The table lists 12 films that contain hafnium with their work function and density of states near the Fermi level. All values were calculated with PBE in GPAW 26.7.0.

| crystal | crystal structure | film | work function (eV) | DOS within 0.2 eV of the Fermi level (states/eV per atom) |
|---|---|---|---|---|
| HfTaWC3(001) | – | 10 Å, W at the surface | 4.7 | 0.341 |
| HfTaN2(11-20) | P-6m2 | 9.1 Å | 4.1 | 0.478 |
| HfGa(11-20) | WC type | 7.8 Å | 3.2 | 0.866 |
| Hf2NiRu(110) | P4/mmm | 6.8 Å | 4.1 | 0.764 |
| HfMoN2(11-20) | P-6m2 | 5.9 Å | 3.9 | 0.666 |
| HfTi2(100) | C2/m | 15.9 Å | 3.4 | 1.283 |
| Zr2HfMoC4(010) | Cm | 8.1 Å | 3.4 | 0.347 |
| HfWTe8(100) | P422 | 13.2 Å | 4.7 | 0.568 |
| HfTiN2(110) | P4/mmm | 6.6 Å | 2.5 | 0.429 |
| ScHf3(0001) | – | 10 Å, Hf at the surface | 4.2 | 1.334 |
| HfTiH4(11-20) | R-3m | 8.2 Å | 3.1 | 0.485 |
| HfWO4(100) | I-4m2 | 8.1 Å | 3.5 | 0.481 |

In this table, the density of states near the Fermi level and the work function show no clear relation. The mean work function is 3.0 eV for the 3 crystals that contain titanium, and 4.0 eV for the others. Compare HfTaN2(11-20) (density of states near the Fermi level 0.478 states/eV per atom, work function 4.1 eV) with HfTiH4(11-20) (density of states near the Fermi level 0.485 states/eV per atom, work function 3.1 eV). The densities of states near the Fermi level nearly match, the work functions do not.